Crystals that contain tantalum: density and Fermi velocity

This table gathers calculated density and Fermi velocity for 8 crystals that contain tantalum. The calculations were done in Quantum ESPRESSO with PBEsol.

| crystal | structure | density (g/cm³) | mean Fermi velocity (×10⁵ m/s) |
|---|---|---|---|
| TaVCN | R3m | 10.922 | 4.7 |
| TaW | Cmmm | 18.391 | 6.7 |
| TiTa2Al | P4/mmm | 10.901 | 2.9 |
| TiTaAlRu | P4mm | 9.489 | 2.5 |
| TaAl | CsCl type | 10.599 | 4.4 |
| TaS | NiAs type | 11.837 | 5.9 |
| YTaZnRe | F-43m | 12.213 | 3.3 |
| TaW2 | Fmmm | 18.755 | 7.9 |

The highest density belongs to TaW2 (18.755 g/cm³). The lowest density belongs to TiTaAlRu (9.489 g/cm³). As a rule of thumb for this table, the Fermi velocity is higher in crystals whose density is higher.

YTaZnRe and TaVCN go against this. Although YTaZnRe has the higher density of the two, 12.213 g/cm³ against 10.922 g/cm³, its Fermi velocity is lower, 3.3 ×10⁵ m/s against 4.7 ×10⁵ m/s. Averaged over the 3 crystals that contain aluminium, the density is 10.330 g/cm³. For the rest it is 14.424 g/cm³.